Each row gives the calculated distance to the site's neighbours and gap between filled and empty levels of one of 8 point defects in crystals that contain copper (HSE06, the unnamed code).

| crystal | crystal structure | defect | mean distance to neighbours (Å) | gap between filled and empty levels (eV) |
|---|---|---|---|---|
| AlCuSe2 | I-42d | 10% Ag | 2.62 | 2.25 |
| Cu2SiS3 | Cc | 12.5% V | 2.25 | 0.94 |
| Sr2ZnCu2S2O2 | I4/mmm | 10% Cl | 3.06 | 0.00 |
| AlGaCu2S4 | I-42m | 25% Zn | 2.35 | 0.00 |
| CuBC4N4 | P-43m | P-doped, cell of 40 atoms | 1.53 | 4.08 |
| CuBSe2 | I-42d | S-doped, cell of 32 atoms | 1.95 | 2.38 |
| YCuO2 | R-3m | S-doped, cell of 52 atoms | 2.02 | 3.94 |
| CdCuAgSiTe4 | I-4 | 20% Pb | 3.09 | 0.00 |

Mean gap between filled and empty levels: 0.31 eV for the 3 crystals that contain sulfur, 2.53 eV for the rest. Crystals with a larger gap between filled and empty levels mostly have a smaller distance to the site's neighbours. AlCuSe2 with 10% Ag goes against this: its gap between filled and empty levels is larger than that of Cu2SiS3 with 12.5% V (2.25 eV against 0.94 eV), yet its distance to the site's neighbours is larger (2.62 Å against 2.25 Å).